## Mean nearest-neighbour distance, electron affinity and minimum direct gap of films with (10-11) faces

Listed below are the mean nearest-neighbour distance, electron affinity and minimum direct gap of 7 films with (10-11) faces. All values were obtained from calculations with r2SCAN in the unnamed code.

```
crystal          crystal structure                   film  mean nearest-neighbour distance (Å)  electron affinity (eV)  minimum direct gap (eV)
SrMg2As2(10-11)              P-3m1                  6.8 Å                                 2.72                   1.999                    2.039
MgGeO3(10-11)                  R-3                 12.3 Å                                 1.86                   3.004                    3.194
ScInO3(10-11)                  R-3                 13.2 Å                                 2.04                   3.505                    2.981
BaCd2As2(10-11)              P-3m1                 13.9 Å                                 2.81                   3.779                    0.739
LiNbO3(10-11)                    –  9 Å, O at the surface                                 1.88                   3.458                    4.230
Hf2CN4(10-11)                P-3m1                 11.3 Å                                 1.71                   2.691                    3.208
Ca2SF2(10-11)                P-3m1                  9.0 Å                                 2.30                   0.893                    1.478
```

BaCd2As2(10-11) is found to have the largest mean nearest-neighbour distance in the table (2.81 Å), while Hf2CN4(10-11) has the smallest (1.71 Å). Crystals with a larger minimum direct gap mostly have a smaller mean nearest-neighbour distance. An exception is found in SrMg2As2(10-11) and Ca2SF2(10-11): SrMg2As2(10-11) has the larger minimum direct gap of the two (2.039 eV against 1.478 eV), yet its mean nearest-neighbour distance is larger than that of Ca2SF2(10-11) (2.72 Å against 2.30 Å).